## Films that contain zinc: minimum direct gap, ionisation energy and electron affinity

The table below lists the minimum direct gap, ionisation energy and electron affinity of 13 films that contain zinc, all calculated with HSE06@PBE in GPAW 26.7.0. Prior to the calculations reported here, each structure was relaxed with PBEsol.

```
crystal            crystal structure    film  minimum direct gap (eV)  ionisation energy (eV)  electron affinity (eV)
LaZnAgAs2(11-20)                P3m1   6.4 Å                     1.07                     4.1                    3.13
Na2Zn2S3(010)                 P2_1/c   3.5 Å                     3.65                     5.6                    1.92
ZnBe2CdTe3Se(010)                 Cm   6.2 Å                     2.50                     6.0                    3.63
ZnCd2Te2S(11-20)                P3m1   4.3 Å                     2.92                     6.0                    3.11
Mg3ZnO4(010)                    C2/m   6.0 Å                     3.22                     6.2                    2.94
ZnSe(10-10)                 wurtzite  10.4 Å                     2.74                     6.3                    3.58
ZnO(001)                   rock salt   6.4 Å                     3.78                     6.5                    3.99
Zn2CdHgS4(11-20)                P3m1   3.9 Å                     3.46                     6.9                    3.41
ZnS(110)                 zinc blende  15.1 Å                     3.55                     6.9                    3.32
Zn2SeS(11-20)                   P3m1   3.9 Å                     4.02                     6.9                    2.88
MgZnO2(11-20)                   P3m1   9.8 Å                     3.86                     7.2                    3.38
MgZn2O3(010)                    Imm2   9.7 Å                     3.53                     7.7                    4.17
ZnWO4(001)                      P2/c   7.4 Å                     3.91                     8.9                    4.98
```

Of the crystals in the table, Zn2SeS(11-20) has the largest minimum direct gap (4.02 eV) and LaZnAgAs2(11-20) has the smallest minimum direct gap (1.07 eV). The data suggest that the ionisation energy tends to increase with the minimum direct gap, even if not every crystal follows this. One exception concerns Na2Zn2S3(010) and ZnSe(10-10). The minimum direct gap is larger for Na2Zn2S3(010) (3.65 eV) than for ZnSe(10-10) (2.74 eV), while the ionisation energy of Na2Zn2S3(010), at 5.6 eV, is lower than that of ZnSe(10-10), at 6.3 eV.